**Computed volume per atom and maximum zone-centre phonon frequency without LO shift of crystals that contain tin**

This memo reports volume per atom and maximum zone-centre phonon frequency without LO shift for 14 crystals that contain tin. All values come from SevenNet-0 calculations in SevenNet.

| crystal | structure | volume per atom (Å³) | max. phonon at Γ, no LO shift (cm⁻¹) |
|---|---|---|---|
| Ba4CdHgSn2 | R-3m | 38.4 | 62 |
| InAuSn | P4/nmm | 25.6 | 111 |
| CoRuSn8 | I-4c2 | 23.1 | 167 |
| NaSn2 | Fd-3m | 30.8 | 175 |
| Ge5SnPb4 | I-4m2 | 33.1 | 181 |
| ZnHgSn2O6 | R3 | 12.9 | 564 |
| Hf6GeSnC6 | R3m | 17.3 | 588 |
| LaTaSn2O6 | R-3 | 15.9 | 675 |
| Zr2GeSnO8 | Pmm2 | 11.4 | 692 |
| ZrHfGeSnO8 | I-4 | 11.3 | 703 |
| Sr2ZrSnO6 | C2/m | 14.1 | 734 |
| Ca2TiSnO6 | I4/m | 12.2 | 782 |
| Sr3Hf2SnO9 | P-3m1 | 14.1 | 805 |
| Zr2HfSn3O9 | Cmmm | 14.8 | 818 |

A higher maximum zone-centre phonon frequency without LO shift usually goes with a smaller volume per atom in this set. Zr2HfSn3O9 and Zr2GeSnO8 go the other way. Zr2HfSn3O9 has the higher maximum zone-centre phonon frequency without LO shift, 818 cm⁻¹ against 692 cm⁻¹, and still its volume per atom is larger, 14.8 Å³ against 11.4 Å³.

ZrHfGeSnO8 and Sr3Hf2SnO9 form another counterexample. Sr3Hf2SnO9 carries the higher maximum zone-centre phonon frequency without LO shift of the two, 805 cm⁻¹ to 703 cm⁻¹, yet Sr3Hf2SnO9 ends up with a larger volume per atom, 14.1 Å³ versus 11.3 Å³. For the 8 crystals that contain oxygen, the volume per atom averages 13.3 Å³. The rest average 28.1 Å³. Ba4CdHgSn2 tops the table in volume per atom with 38.4 Å³. ZrHfGeSnO8 sits at the bottom with 11.3 Å³.